Using TPSS within VASP 6.6.1, we calculated the densities of states near the Fermi level of 19 crystals that contain bismuth. The results are collected in the table. Structural relaxation preceded the present calculations and was carried out with r2SCAN. The mean atomic mass is not a computed quantity but follows directly from the chemical formula.

```
crystal       structure  DOS within 0.2 eV of the Fermi level (states/eV per atom)  mean atomic mass (u)
TiBiO3              R3m                                                       0.64                  61.0
BiSbSe3            Immm                                                       0.47                 113.5
Sr2Ti2Bi2OF2     I4/mmm                                                       0.41                  82.5
AuPdBi8            C222                                                       0.58                 197.5
Ba2TaBiO6        P4/mmm                                                       0.10                  76.1
BiO2           P4_2/mnm                                                       0.37                  80.3
BiSbTe3            Immm                                                       0.64                 142.7
AlInBi2            Amm2                                                       0.38                 139.9
In2Ni3Bi2          C2/m                                                       0.52                 117.7
BiSbS3             Immm                                                       0.24                  85.4
Cd2BiCl             R3m                                                       0.19                 117.3
Zr2AlRh4Bi         R-3m                                                       0.40                 103.8
LuTi2BiO6        P4/mmm                                                       0.59                  57.6
NiBiO3             R-3c                                                       0.41                  63.1
WMoBiP3              Cm                                                       0.19                  96.9
TiAlBi2O6            R3                                                       0.31                  58.9
LuFe2BiO6        P4/mmm                                                       0.55                  59.2
TaPb2BiO6        P4/mmm                                                       0.17                  90.0
Ba4BiSb            I4mm                                                       0.62                 146.7
```

No consistent trend connects the density of states near the Fermi level with the mean atomic mass in the present data. In the series BiSbS3 0.24 states/eV per atom, BiSbSe3 0.47 states/eV per atom, BiSbTe3 0.64 states/eV per atom, where a single element is replaced by the next member of its group, the density of states near the Fermi level increases at every step. The density of states near the Fermi level of AuPdBi8 (0.58 states/eV per atom) is close to that of LuTi2BiO6 (0.59 states/eV per atom), whereas their mean atomic mass values, 197.5 u and 57.6 u, are distinctly different.